## A table of mean nearest-neighbour distance, formation energy, density and minimum direct gap for crystals of space group I422

Calculated values of mean nearest-neighbour distance, formation energy, density and minimum direct gap for 7 crystals of space group I422 are collected in the table. All calculations used r2SCAN and were run in VASP 6.6.1.

| crystal | mean nearest-neighbour distance (Å) | formation energy (eV/atom) | density (g/cm³) | minimum direct gap (eV) |
|---|---|---|---|---|
| GaIn3Te4 | 3.02 | −0.3180 | 6.0 | 0.4 |
| KLiSn4I10 | 3.08 | −0.8678 | 4.8 | 1.7 |
| KLiSn4Br10 | 2.87 | −1.1639 | 4.4 | 2.7 |
| NaLiSn4Cl10 | 2.67 | −1.2879 | 3.4 | 3.2 |
| KLiSn4Cl10 | 2.71 | −1.3375 | 3.4 | 3.3 |
| CsLiSn4Cl10 | 2.72 | −1.3470 | 3.5 | 3.3 |
| CsKH2F4 | 1.59 | −2.3999 | 3.2 | 7.3 |

Ordered by density, the crystals fall roughly into the same order of mean nearest-neighbour distance. One departure from this trend concerns GaIn3Te4 and KLiSn4I10. Although the density of GaIn3Te4 is higher (6.0 g/cm³ versus 4.8 g/cm³), its mean nearest-neighbour distance is smaller (3.02 Å versus 3.08 Å). The density ranges from 3.2 g/cm³ for CsKH2F4 to 6.0 g/cm³ for GaIn3Te4.